# Calculated maximum atomic spin moment, degree of spin polarisation near the Fermi level and density of states near the Fermi level of crystals of two elements

The maximum atomic spin moment, degree of spin polarisation near the Fermi level and density of states near the Fermi level given below for 6 crystals of two elements were obtained from r2SCAN+rVV10 calculations performed with VASP. All structures had already been relaxed with PBE+D3(BJ). The calculations here used those structures. Do not count the mean atomic mass among the results. You can work it out from the formula.

```json
[
  {"crystal": "TiBr3 (R-3)", "max. spin moment of an atom (μB)": 0.889, "degree of spin polarisation (%)": 100.0, "mean atomic mass (u)": 71.9, "DOS within 0.2 eV of the Fermi level (states/eV per atom)": 0.7},
  {"crystal": "VTe2 (CdI2 type)", "max. spin moment of an atom (μB)": 1.513, "degree of spin polarisation (%)": 72.3, "mean atomic mass (u)": 102.0, "DOS within 0.2 eV of the Fermi level (states/eV per atom)": 0.6},
  {"crystal": "VS2 (R3m)", "max. spin moment of an atom (μB)": 0.945, "degree of spin polarisation (%)": 52.6, "mean atomic mass (u)": 38.4, "DOS within 0.2 eV of the Fermi level (states/eV per atom)": 0.2},
  {"crystal": "CoS (P4/nmm)", "max. spin moment of an atom (μB)": 0.493, "degree of spin polarisation (%)": 42.4, "mean atomic mass (u)": 45.5, "DOS within 0.2 eV of the Fermi level (states/eV per atom)": 0.6},
  {"crystal": "VSe2 (P6_3/mmc)", "max. spin moment of an atom (μB)": 1.082, "degree of spin polarisation (%)": 20.4, "mean atomic mass (u)": 69.6, "DOS within 0.2 eV of the Fermi level (states/eV per atom)": 0.1},
  {"crystal": "TiN (I4/mmm)", "max. spin moment of an atom (μB)": 0.221, "degree of spin polarisation (%)": 16.8, "mean atomic mass (u)": 30.9, "DOS within 0.2 eV of the Fermi level (states/eV per atom)": 0.4}
]
```

The maximum atomic spin moment and the mean atomic mass tend to rise together in this table. A crystal with a larger maximum atomic spin moment will most often have a higher mean atomic mass. A few may break the pattern. Not every pair follows the trend. For VS2 the maximum atomic spin moment is 0.945 μB and the mean atomic mass is 38.4 u. For TiBr3 they are 0.889 μB and 71.9 u. So VS2 has the larger maximum atomic spin moment, but its mean atomic mass is lower. In this table, 3 crystals contain vanadium. Their mean maximum atomic spin moment is 1.180 μB. The remaining crystals average 0.534 μB. In this set, VTe2 has the largest maximum atomic spin moment: 1.513 μB. TiN lies at the other end, with 0.221 μB.